# Crystals that contain iron: maximum atomic spin moments

For 13 crystals that contain iron, maximum atomic spin moments were calculated with vdW-DF2, using SIESTA 5.4.2. Atomic positions and cells were first relaxed with PBE. The mean atomic mass follows directly from the composition and was not calculated.

| crystal | structure | mean atomic mass (u) | max. spin moment of an atom (μB) |
|---|---|---|---|
| FePb | P2_13 | 132 | 2.602 |
| FePt | P4/mmm | 125 | 2.963 |
| FeMo2 | Fmmm | 83 | 2.233 |
| Fe3Co2Pt | P-3m1 | 80 | 2.870 |
| FeRu | Cmmm | 78 | 2.699 |
| FeRu | CsCl type | 78 | 2.640 |
| FeRu | R-3m | 78 | 2.237 |
| Fe4Pd | I4/mmm | 66 | 2.834 |
| FeGe | P2_13 | 64 | 1.265 |
| Fe3Co2Ni | P-3m1 | 57 | 2.799 |
| FeNi | P4/mmm | 57 | 2.679 |
| MnFe3Co2 | P-3m1 | 57 | 2.661 |
| NaFeO2 | C2/m | 28 | 3.789 |

Here the mean atomic mass says little about the maximum atomic spin moment. Of all crystals here, NaFeO2 has the largest maximum atomic spin moment and FeGe the smallest.